## Calculated shear modulus and bulk modulus of crystals that contain lithium

We collect here the shear modulus and bulk modulus of 14 crystals that contain lithium. vdW-DF-C09 calculations in SIESTA 5.4.2 provide every value.

```json
[
  {"crystal": "Li2SiTe3 (Imm2)", "shear modulus (GPa)": 9.8, "bulk modulus (GPa)": 28.6},
  {"crystal": "LiLa (CsCl type)", "shear modulus (GPa)": 13.2, "bulk modulus (GPa)": 25.6},
  {"crystal": "Li2ZnSnS4 (I-42m)", "shear modulus (GPa)": 19.0, "bulk modulus (GPa)": 47.2},
  {"crystal": "LiMg2Ga (Heusler)", "shear modulus (GPa)": 24.1, "bulk modulus (GPa)": 41.0},
  {"crystal": "Li3Bi (Fm-3m)", "shear modulus (GPa)": 24.7, "bulk modulus (GPa)": 30.7},
  {"crystal": "Li2Se (antifluorite)", "shear modulus (GPa)": 25.6, "bulk modulus (GPa)": 30.3},
  {"crystal": "Li3Sb (Fm-3m)", "shear modulus (GPa)": 28.7, "bulk modulus (GPa)": 35.2},
  {"crystal": "LiMg2Ag (Heusler)", "shear modulus (GPa)": 28.9, "bulk modulus (GPa)": 49.4},
  {"crystal": "Li3As (Fm-3m)", "shear modulus (GPa)": 36.3, "bulk modulus (GPa)": 42.9},
  {"crystal": "LiGaGe (half-Heusler)", "shear modulus (GPa)": 38.1, "bulk modulus (GPa)": 54.0},
  {"crystal": "LiMg2Zn (Heusler)", "shear modulus (GPa)": 39.0, "bulk modulus (GPa)": 51.5},
  {"crystal": "Li2VSbO6 (R-3)", "shear modulus (GPa)": 95.8, "bulk modulus (GPa)": 154.0},
  {"crystal": "Li2SbPO6 (R-3)", "shear modulus (GPa)": 103.8, "bulk modulus (GPa)": 165.6},
  {"crystal": "LiZnN (half-Heusler)", "shear modulus (GPa)": 116.8, "bulk modulus (GPa)": 161.8}
]
```

At the top of the range in bulk modulus stands Li2SbPO6 with 165.6 GPa. At the bottom stands LiLa with 25.6 GPa. On the whole, the bulk modulus grows with the shear modulus: where the shear modulus is higher, the bulk modulus is mostly higher too. Li2Se and Li2ZnSnS4 run against this trend: Li2Se has the higher shear modulus (25.6 GPa against 19.0 GPa), yet its bulk modulus is lower, 30.3 GPa against 47.2 GPa.

Calculations like these do not establish that every crystal here can be made. Several exist only on paper.